# Crystals of space group R-3c: band gap and effective electron mass

We calculated the band gap and effective electron mass of 6 crystals of space group R-3c with PBE in FLEUR, and the table summarizes the results. We took the structures as relaxed with PBEsol and did not relax them again.

| crystal | band gap (eV) | electron mass (mₑ) |
|---|---|---|
| PtPb4O6 | 0.38 | 0.40 |
| AlInO3 | 2.18 | 0.28 |
| AlBiO3 | 2.56 | 0.44 |
| Ga2O3 | 2.75 | 0.23 |
| GaF3 | 5.12 | 0.51 |
| Al2O3 | 6.13 | 0.38 |

The band gap and the effective electron mass do not appear to be related in any clear way for these crystals.